**Ionisation energy and band gap for single layers**

Here we look at 8 single layers. For each one, the table gives the ionisation energy and band gap, calculated with PBE+SOC using GPAW. The crystal structures themselves come from an earlier relaxation with PBEsol, a separate method.

```
crystal	ionisation energy (eV)	band gap (eV)
Hf2TeSe3	4.86	0.0
MoS2	5.86	1.7
MgO	4.93	3.0
SnO	5.47	3.1
CaHI	6.23	3.6
CaHCl	6.39	3.9
ZnCdF4	8.65	4.0
CaHBr	6.77	4.2
```

The highest ionisation energy belongs to ZnCdF4 (8.65 eV), and the lowest to Hf2TeSe3 (4.86 eV). Crystals with a higher ionisation energy mostly have a larger band gap as well.

Here is one case that does not fit: the ionisation energy is 5.86 eV for MoS2 and 4.93 eV for MgO, while the band gap is 1.7 eV for MoS2 and 3.0 eV for MgO, so MoS2 has the smaller band gap of the two. For Hf2TeSe3, the ionisation energy is 4.86 eV and the band gap is 0.0 eV. For MgO, the ionisation energy is close at 4.93 eV, but the band gap is clearly different at 3.0 eV.